# Results on formation energy, Poisson's ratio and elastic constant C12 for crystals of space group P-4m2

This report covers 11 crystals of space group P-4m2. Their formation energy, Poisson's ratio and elastic constant C12 were obtained from PBEsol calculations carried out in Quantum ESPRESSO 7.5 and are given in the following table.

```
crystal     formation energy (eV/atom)  Poisson's ratio  C12 (GPa)
ScAl2Ga3N6                     -1.0434             0.31         57
Ti2Pt2SiGe                     -0.9419             0.32         99
ScInN2                         -0.8762             0.36         77
ZnHgS2                         -0.4848             0.35         40
Al4As3P                        -0.4682             0.27         31
AlIn3P4                        -0.2923             0.29         33
GaInN2                         -0.2720             0.30         62
GaAlSb2                        -0.1195             0.26         22
SiGe3                           0.0104             0.21         22
Ge3Sn                           0.0413             0.25         24
Ge2SnPb                         0.1660             0.28         23
```

Crystals with a higher Poisson's ratio tend to have a higher elastic constant C12 as well, although the relation is not strict. One departure from the trend concerns ZnHgS2 and GaInN2. With a Poisson's ratio of 0.35, ZnHgS2 lies above GaInN2 at 0.30, but its elastic constant C12, 40 GPa, is lower than that of GaInN2, 62 GPa. The Poisson's ratio ranges from 0.21 for SiGe3 to 0.36 for ScInN2. For the 3 entries that contain nitrogen, the mean Poisson's ratio amounts to 0.32, as against 0.28 for the remainder.